# Calculated distance to the site's neighbours and maximum gap near the Fermi level of point defects in crystals that contain phosphorus

This table covers 12 point defects in crystals that contain phosphorus. The distance to the site's neighbours and maximum gap near the Fermi level shown for each were computed with LDA, and the runs were done in VASP.

```
crystal	crystal structure	defect	mean distance to neighbours (Å)	max. gap near the Fermi level (eV)
NaGe3P3	Pmc2_1	Sr-doped, cell of 28 atoms	3.06	0.63
Al4Ga2As5P	P3m1	Te-doped, cell of 36 atoms	2.68	0.87
Al3As2P	P3m1	Sn-doped, cell of 36 atoms	2.62	1.25
Al6As5P	Cm	Sn-doped, cell of 24 atoms	2.58	0.33
Al2AsP	P3m1	Sn-doped, cell of 32 atoms	2.58	0.79
Ga4AsP3	Pmm2	6.25% Sn	2.52	1.06
Al4AsP3	Pm	25% Zn	2.35	1.32
Al2GaP3	P3m1	Zn-doped, cell of 24 atoms	2.33	1.24
Al2Ga2InP5	Imm2	25% Si	2.28	0.89
MgPSe3	–	25% Si, sheet	2.25	1.98
SbPO5	C2/c	Cl-doped, cell of 28 atoms	2.02	2.31
CsZnBP2O8	P-1	Ge-doped, cell of 26 atoms	1.74	4.76
```

On the whole, a larger distance to the site's neighbours goes with a smaller maximum gap near the Fermi level, but not in every case. One exception is Sn-doped Al3As2P, with a distance to the site's neighbours of 2.62 Å and a maximum gap near the Fermi level of 1.25 eV, compared with Al2Ga2InP5 with 25% Si, with a distance to the site's neighbours of 2.28 Å and a maximum gap near the Fermi level of 0.89 eV. Its distance to the site's neighbours is larger, but its maximum gap near the Fermi level is larger. A second exception is Te-doped Al4Ga2As5P against Sn-doped Al6As5P: Te-doped Al4Ga2As5P has the larger distance to the site's neighbours (2.68 Å against 2.58 Å), yet its maximum gap near the Fermi level of 0.87 eV is larger than the 0.33 eV of Sn-doped Al6As5P. The distance to the site's neighbours spans from 1.74 Å for Ge-doped CsZnBP2O8 to 3.06 Å for Sr-doped NaGe3P3.